Computed data for films that contain sulfur: minimum direct gap and surface energy

Listed below are the minimum direct gap and surface energy of 20 films that contain sulfur. All values were calculated with r2SCAN in the unnamed plane-wave code.

| crystal | crystal structure | film | minimum direct gap (eV) | surface energy (J/m²) |
|---|---|---|---|---|
| Cu2GeS3(100) | Imm2 | 9.4 Å | 0.41 | 0.405 |
| MgNb2S4(100) | Pnnm | 5.7 Å | 0.52 | 1.215 |
| CuSbS2(100) | Pnma | 9.0 Å | 0.72 | 0.463 |
| Hg2SeS(11-20) | P3m1 | 10.6 Å | 0.81 | 0.186 |
| SnSeS(110) | Imma | 10.8 Å | 0.85 | 0.332 |
| PbS(001) | rock salt | 14.9 Å | 1.08 | 0.249 |
| Sr2ZnCu2S2O2(100) | I4/mmm | 7.9 Å | 1.10 | 0.857 |
| ZnHg2SeS2(11-20) | P3m1 | 8.3 Å | 1.31 | 0.193 |
| Pb7SeS6(110) | C2/m | 8.3 Å | 1.49 | 0.365 |
| Hg3TeS2(11-20) | P3m1 | 4.4 Å | 1.50 | 0.115 |
| InCdSbS(11-20) | R3m | 8.8 Å | 1.52 | 0.317 |
| SrCu2SiS4(100) | I-42m | 12.3 Å | 1.80 | 0.411 |
| Cd2SeS(110) | I-42d | 8.4 Å | 1.94 | 0.401 |
| Zn5TeSe2S2(100) | Imm2 | 8.0 Å | 1.99 | 0.398 |
| Bi2SO2(001) | Pnnm | 7.6 Å | 2.07 | 0.542 |
| Sc2TeS2(010) | Immm | 5.1 Å | 2.17 | 0.364 |
| KBiS2(11-20) | R-3m | 12.3 Å | 2.24 | 0.349 |
| ZnCd2S3(100) | C2 | 6.0 Å | 2.35 | 0.507 |
| Mg2ZnCd2S5(100) | Imm2 | 4.0 Å | 3.01 | 0.475 |
| ZnBe3Te2S2(11-20) | R3m | 3.8 Å | 3.68 | 0.285 |

The surface energy is highest for MgNb2S4(100) (1.215 J/m²) and lowest for Hg3TeS2(11-20) (0.115 J/m²). For these crystals, surface energy and minimum direct gap are not clearly related. The surface energy of Cu2GeS3(100) (0.405 J/m²) is close to that of Cd2SeS(110) (0.401 J/m²), whereas their minimum direct gap differs clearly, at 0.41 eV and 1.94 eV. Crystals that contain mercury (3 in the table) average 0.165 J/m² in surface energy, the others 0.467 J/m².